### Calculated net spin moments per atom of crystals of 5 elements

For 9 crystals of 5 elements I have computed the net spin moments per atom with PBEsol, using Quantum ESPRESSO 7.5. The results are collected in the table below. The mean atomic mass in the table is not a result of the calculations. It follows directly from the chemical formula.

\begin{tabular}{lrr}
\hline
crystal & net moment per atom (μB) & mean atomic mass (u) \\
\hline
SrCaScReO6 (F-43m) & 0.07 & 45.49 \\
Zr4TaV3C4N4 (P3m1) & 0.08 & 50.17 \\
SrMgZrVO6 (F-43m) & 0.10 & 35.01 \\
HfTiVWO8 (Pm) & 0.18 & 49.09 \\
KMgNiIO6 (P312) & 0.20 & 34.50 \\
BaNiWSnO6 (F-43m) & 0.20 & 59.46 \\
Ba2CoSe2Cl2O6 (Pnnm) & 0.23 & 50.65 \\
Mn2Fe2Co10NiPd (I4/mmm) & 1.42 & 61.00 \\
MnFe5Co2NiPt (Pm) & 1.99 & 70.58 \\
\hline
\end{tabular}

Looking down the table, I see that the crystals with a larger net spin moment per atom mostly show a higher mean atomic mass too. A counterexample: KMgNiIO6 (net spin moment per atom 0.20 μB, mean atomic mass 34.50 u) and Zr4TaV3C4N4 (net spin moment per atom 0.08 μB, mean atomic mass 50.17 u). The net spin moment per atom of KMgNiIO6 is larger, yet its mean atomic mass is lower.